# The band gaps of crystals with the zinc-blende structure

Using Elk 10.4.9 at the WC level, we have calculated the band gaps of 15 crystals with the zinc-blende structure, and the table below sets them side by side. All crystal structures had first been relaxed with PBEsol, and the calculations were then carried out on those structures. Only the mean atomic mass stands apart from the calculated values, because it is determined by the formula.

\begin{tabular}{lrr}
\hline
crystal & mean atomic mass (u) & band gap (eV) \\
\hline
ScN & 29 & 2.36 \\
GaN & 42 & 1.70 \\
SiC & 20 & 1.28 \\
BP & 21 & 1.15 \\
CuI & 95 & 1.15 \\
AlSb & 74 & 1.14 \\
SnC & 65 & 0.75 \\
TiC & 30 & 0.36 \\
TiGe & 60 & 0.15 \\
InSb & 118 & 0.00 \\
WP & 107 & 0.00 \\
InN & 64 & 0.00 \\
HgSe & 140 & 0.00 \\
GaSb & 96 & 0.00 \\
HgS & 116 & 0.00 \\
\hline
\end{tabular}

A similar band gap does not guarantee a similar mean atomic mass. For BP and AlSb the band gap is 1.15 eV and 1.14 eV, but the mean atomic mass is 21 u and 74 u. On the whole, crystals with a larger band gap tend to have a lower mean atomic mass, although the trend is not without exceptions. The tendency does not hold for CuI and TiGe. With a larger band gap (1.15 eV against 0.15 eV), CuI still has a higher mean atomic mass (95 u against 60 u). We see the same kind of departure in GaN and BP. Of the two, GaN has the larger band gap, with 1.70 eV against 1.15 eV for BP, and yet the mean atomic mass of GaN, 42 u, is higher than that of BP, 21 u. If we separate out the 3 crystals that contain nitrogen, their mean band gap comes to 1.35 eV, compared with 0.50 eV for the others.